The following table covers 6 sheets that contain phosphorus. The mean nearest-neighbour distance, energy above the bulk and layer spacing given there were calculated in UPET with PET-OMAD-S+D3(BJ).

<table>
<tr><th>crystal</th><th>form</th><th>mean nearest-neighbour distance (Å)</th><th>energy above the bulk (J/m²)</th><th>layer spacing (Å)</th></tr>
<tr><td>B4PN3</td><td>5 layers</td><td>1.51</td><td>0.42</td><td>3.709</td></tr>
<tr><td>AlB3P2N2</td><td>2 layers</td><td>1.61</td><td>0.51</td><td>6.115</td></tr>
<tr><td>Zn2PBr</td><td>4 layers</td><td>2.33</td><td>0.45</td><td>6.539</td></tr>
<tr><td>GeP</td><td>2 layers</td><td>2.34</td><td>0.87</td><td>5.926</td></tr>
<tr><td>WPBr</td><td>3 layers</td><td>2.47</td><td>1.06</td><td>6.245</td></tr>
<tr><td>ScNbP2Br2</td><td>3 layers</td><td>2.49</td><td>0.69</td><td>5.653</td></tr>
</table>

- In the table, ScNbP2Br2 has the largest mean nearest-neighbour distance and B4PN3 the smallest mean nearest-neighbour distance, with values of 2.49 Å and 1.51 Å respectively.
- Crystals with a higher energy above the bulk tend, on the whole, to have a larger mean nearest-neighbour distance as well.
- This does not hold for AlB3P2N2 and Zn2PBr. The energy above the bulk of AlB3P2N2 is higher, at 0.51 J/m² against 0.45 J/m², but its mean nearest-neighbour distance is smaller, at 1.61 Å against 2.33 Å.